Calculated bulk modulus and volume per atom of 13 crystals that contain niobium. Method LDA, program VASP.

<table>
<tr><th>crystal</th><th>structure</th><th>bulk modulus (GPa)</th><th>volume per atom (Å³)</th></tr>
<tr><td>TaNbBi2</td><td>Imm2</td><td>132.19</td><td>21.96</td></tr>
<tr><td>SrNbSeO2</td><td>P4/mmm</td><td>134.85</td><td>16.72</td></tr>
<tr><td>TaNbSb2</td><td>Imm2</td><td>150.13</td><td>20.37</td></tr>
<tr><td>NbZn3</td><td>Cu3Au type</td><td>151.54</td><td>14.19</td></tr>
<tr><td>TaNbAs2</td><td>Imm2</td><td>191.63</td><td>16.94</td></tr>
<tr><td>NbV</td><td>CsCl type</td><td>197.85</td><td>15.05</td></tr>
<tr><td>TiNbMo2</td><td>Heusler</td><td>219.41</td><td>15.46</td></tr>
<tr><td>TiNbC2</td><td>P-6m2</td><td>241.77</td><td>12.30</td></tr>
<tr><td>NbMo</td><td>CsCl type</td><td>244.49</td><td>16.04</td></tr>
<tr><td>NbC</td><td>rock salt</td><td>334.06</td><td>10.86</td></tr>
<tr><td>NbN</td><td>WC type</td><td>353.84</td><td>10.49</td></tr>
<tr><td>TaNbN2</td><td>Imm2</td><td>366.49</td><td>10.51</td></tr>
<tr><td>TaNbN2</td><td>Pmm2</td><td>366.74</td><td>10.50</td></tr>
</table>

On the whole, the larger the volume per atom, the lower the bulk modulus. Against the trend, NbMo has a larger volume per atom than NbZn3, 16.04 Å³ against 14.19 Å³, while its bulk modulus of 244.49 GPa is higher than the 151.54 GPa of NbZn3. TaNbAs2 191.63 GPa, TaNbSb2 150.13 GPa, TaNbBi2 132.19 GPa: only one element changes, down a group, and bulk modulus decreases each time.